## Crystals that contain titanium: Poisson's ratio and minimum optical phonon frequency

The table covers 16 crystals that contain titanium. Its columns give the Poisson's ratio and minimum optical phonon frequency, computed with EAM in LAMMPS.

| crystal | structure | Poisson's ratio | min. optical phonon at Γ (cm⁻¹) |
|---|---|---|---|
| TiPdPt2 | P4mm | 0.39 | 75.07 |
| TiCoPtMo | F-43m | 0.39 | 150.82 |
| Ti2CoCu | P4/mmm | 0.38 | 170.30 |
| TiAlAg6 | Pmm2 | 0.36 | 67.05 |
| Ti3Co4 | I4/mmm | 0.36 | 102.86 |
| Ti3Ag | Cu3Au type | 0.36 | 142.66 |
| Ti2Al5Pt | P2 | 0.35 | 78.52 |
| TiTa | Cmmm | 0.34 | 73.65 |
| TiTa7 | P2/m | 0.34 | 51.53 |
| TiTaCu | P4/nmm | 0.33 | 87.90 |
| TiNiWMo | F-43m | 0.33 | 179.81 |
| TiCu4Ag | F-43m | 0.32 | 56.98 |
| TiTaMo | P3m1 | 0.32 | 104.56 |
| Ti2TaW3 | P3m1 | 0.30 | 111.02 |
| TiMo6 | C2/m | 0.29 | 107.74 |
| Ti2W5 | C2/m | 0.28 | 110.03 |

For the 3 crystals that contain tungsten, the Poisson's ratio averages 0.30. For all the others it averages 0.35. These crystals show no clear relation between Poisson's ratio and minimum optical phonon frequency.